We consider 6 point defects in crystals that contain oxygen. Their distance to the site's neighbours and substitution energy were calculated with VASP 6.6.1 at the PBEsol level and are listed below.

```
crystal     crystal structure                                                             defect  mean distance to neighbours (Å)  substitution energy (eV)
ZrO2                   rutile                                         Ge-doped, cell of 24 atoms                            1.950                     5.862
Sr2HfSnO6                C2/m                                         Al-doped, cell of 40 atoms                            1.955                    −1.169
NiO                      R-3m                                         Re-doped, cell of 28 atoms                            2.052                     2.573
BaSr2Ti3O9              P-3m1                                         Zr-doped, cell of 30 atoms                            2.061                    −0.422
YNbO4                    P2_1                                         Hf-doped, cell of 24 atoms                            2.151                     0.457
SnSiO4                   Cmmm  Bi-doped, +2% biaxial strain in the (001) plane, cell of 24 atoms                            2.171                     3.259
```

Knowing the distance to the site's neighbours of a crystal in this table does not allow a reliable estimate of its substitution energy. The highest substitution energy is found for Ge-doped ZrO2 and the lowest for Al-doped Sr2HfSnO6. Defect energies are given for neutral defects, with atoms exchanged with the pure elements.